Table: distance to the site's neighbours and change in volume per atom for point defects in crystals that contain bismuth

Below are the distance to the site's neighbours and change in volume per atom of 12 point defects in crystals that contain bismuth. None of these numbers comes from experiment. They were all calculated in VASP 6.6.1 at the r2SCAN level.

| crystal | crystal structure | defect | mean distance to neighbours (Å) | change in volume (%) |
|---|---|---|---|---|
| LuBi | rock salt | 6.25% Si | 2.904 | −1.5 |
| La4Bi3 | I-43d | 8.33% Mg | 3.469 | 0.2 |
| RbBi2 | cubic Laves | 25% Cd | 3.239 | −5.9 |
| BiSbO4 | Cmmm | N-doped, cell of 24 atoms | 2.012 | −0.4 |
| LiBi | P4/mmm | 12.5% Zn | 3.221 | 0.8 |
| BiVO4 | I4_1/a | Pb-doped, cell of 24 atoms | 2.477 | 0.0 |
| Bi5Sb3 | R3m | 10% Sn | 2.955 | −2.0 |
| Ga2InBi2Sb | P3m1 | Ge-doped, cell of 24 atoms | 2.811 | 1.0 |
| AlBiO3 | R3c | Ga-doped, cell of 40 atoms | 1.984 | 1.2 |
| AlFeBi2O6 | R3 | Pb-doped, cell of 40 atoms | 2.556 | −0.6 |
| InAu2Bi | P-6m2 | Cd-doped, cell of 32 atoms | 2.919 | −0.3 |
| NaBi2 | cubic Laves | Pb-doped, cell of 24 atoms | 3.281 | 0.1 |

Look at the distance to the site's neighbours and change in volume per atom columns side by side. No clear trend appears in this set. RbBi2 with 25% Cd and Pb-doped NaBi2 have nearly equal distance to the site's neighbours, 3.239 Å and 3.281 Å. Yet for RbBi2 with 25% Cd the change in volume per atom is −5.9 %, and for Pb-doped NaBi2 it is 0.1 %. In this set, Ga-doped AlBiO3 has the largest change in volume per atom: 1.2 %. RbBi2 with 25% Cd lies at the other end, with −5.9 %.